We look at the Fermi velocity, volume per atom and formation energy of 13 crystals that contain carbon. The numbers are calculated, not measured. The method is optB86b-vdW, and the program is VASP.

```
crystal          mean Fermi velocity (×10⁵ m/s)  volume per atom (Å³)  formation energy (eV/atom)
Hf2GaC (R-3m)                               6.1                 16.05                      -0.815
Si2GeC (R3m)                                7.4                 15.17                       0.361
TaAlCN (P3m1)                               2.5                 12.57                      -0.586
NbVC (P3m1)                                 2.3                 12.51                      -0.454
TaVC (P3m1)                                 2.6                 12.37                      -0.539
ZrTiC2 (P2/m)                               4.6                 11.95                      -0.118
ZrTaC2 (P4/mmm)                             7.4                 11.93                      -0.847
V2GaC (R-3m)                                3.1                 11.89                      -0.511
VMoC (P3m1)                                 4.6                 11.60                      -0.362
TiTaC2 (P4/mmm)                             6.8                 10.65                      -0.889
TaVC2 (P4/mmm)                              5.1                 10.20                      -0.559
VWC2 (Pmm2)                                 2.9                  9.86                      -0.177
SiC (WC type)                              10.7                  9.14                       1.027
```

- The Fermi velocity does not follow the volume per atom in any clear way. Neither rises nor falls with the other.
- Compare ZrTaC2 with V2GaC. The volume per atom is almost equal, 11.93 Å³ against 11.89 Å³. The Fermi velocity, however, is 7.4 ×10⁵ m/s against 3.1 ×10⁵ m/s.
- Of all crystals in the table, Hf2GaC has the largest volume per atom, at 16.05 Å³. The smallest volume per atom belongs to SiC, at 9.14 Å³.